This section looks at 13 point defects in crystals that contain titanium. For each of them, the defect formation energy and density of states near the Fermi level were calculated with PBE+D3(BJ), using the unnamed code.

```json
[
  {"crystal": "TiTaSe4", "crystal structure": "P-6m2", "defect": "Ti interstitial, cell of 25 atoms", "defect formation energy (eV)": -2.531, "DOS within 0.4 eV of the Fermi level (states/eV per atom)": 0.6},
  {"crystal": "TiPtS4", "crystal structure": "P-3m1", "defect": "Ti-on-S antisite (next to 3 Ti), cell of 24 atoms", "defect formation energy (eV)": 3.108, "DOS within 0.4 eV of the Fermi level (states/eV per atom)": 0.6},
  {"crystal": "TiSnTe4", "crystal structure": "P2/m", "defect": "Ti-on-Sn antisite, cell of 24 atoms", "defect formation energy (eV)": -1.401, "DOS within 0.4 eV of the Fermi level (states/eV per atom)": 0.6},
  {"crystal": "TiTaMo2S8", "crystal structure": "Pmm2", "defect": "Mo vacancy (site 2 of 2), cell of 23 atoms", "defect formation energy (eV)": 5.537, "DOS within 0.4 eV of the Fermi level (states/eV per atom)": 0.5},
  {"crystal": "ZrTi2SnTe8", "crystal structure": "P2/m", "defect": "Te-on-Ti antisite, cell of 24 atoms", "defect formation energy (eV)": 2.519, "DOS within 0.4 eV of the Fermi level (states/eV per atom)": 0.5},
  {"crystal": "TiCl3", "crystal structure": "R-3", "defect": "H interstitial, cell of 33 atoms", "defect formation energy (eV)": 0.541, "DOS within 0.4 eV of the Fermi level (states/eV per atom)": 0.5},
  {"crystal": "LiTi3S6", "crystal structure": "P-3m1", "defect": "Ti-on-Li antisite, cell of 40 atoms", "defect formation energy (eV)": 0.285, "DOS within 0.4 eV of the Fermi level (states/eV per atom)": 0.5},
  {"crystal": "TiReMo2S8", "crystal structure": "Pmm2", "defect": "S-on-Mo antisite (site 2 of 2), cell of 24 atoms", "defect formation energy (eV)": 4.290, "DOS within 0.4 eV of the Fermi level (states/eV per atom)": 0.4},
  {"crystal": "TiPtSe4", "crystal structure": "P-3m1", "defect": "Se vacancy (site 1 of 4), cell of 35 atoms", "defect formation energy (eV)": 2.344, "DOS within 0.4 eV of the Fermi level (states/eV per atom)": 0.4},
  {"crystal": "TiMoTe2Se2", "crystal structure": "P3m1", "defect": "Te vacancy (next to 3 Ti), cell of 23 atoms", "defect formation energy (eV)": 1.207, "DOS within 0.4 eV of the Fermi level (states/eV per atom)": 0.3},
  {"crystal": "ZrTiTeSe3", "crystal structure": "Pm", "defect": "Zr-on-Ti antisite, cell of 24 atoms", "defect formation energy (eV)": -0.627, "DOS within 0.4 eV of the Fermi level (states/eV per atom)": 0.3},
  {"crystal": "TiPt3Se7S", "crystal structure": "Pm", "defect": "Ti-on-Se antisite (site 7 of 7), cell of 24 atoms", "defect formation energy (eV)": 0.879, "DOS within 0.4 eV of the Fermi level (states/eV per atom)": 0.3},
  {"crystal": "ZrTiSe4", "crystal structure": "P2/m", "defect": "Zr-on-Ti antisite, cell of 24 atoms", "defect formation energy (eV)": -0.671, "DOS within 0.4 eV of the Fermi level (states/eV per atom)": 0.2}
]
```

Of the crystals in the table, the Mo vacancy in TiTaMo2S8 has the highest defect formation energy, at 5.537 eV, and the Ti interstitial in TiTaSe4 has the lowest defect formation energy, at −2.531 eV. For this set of crystals, the defect formation energy does not follow the density of states near the Fermi level in any obvious way.

Each defect is treated as neutral, and its energy is calculated for atoms exchanged with the pure elements.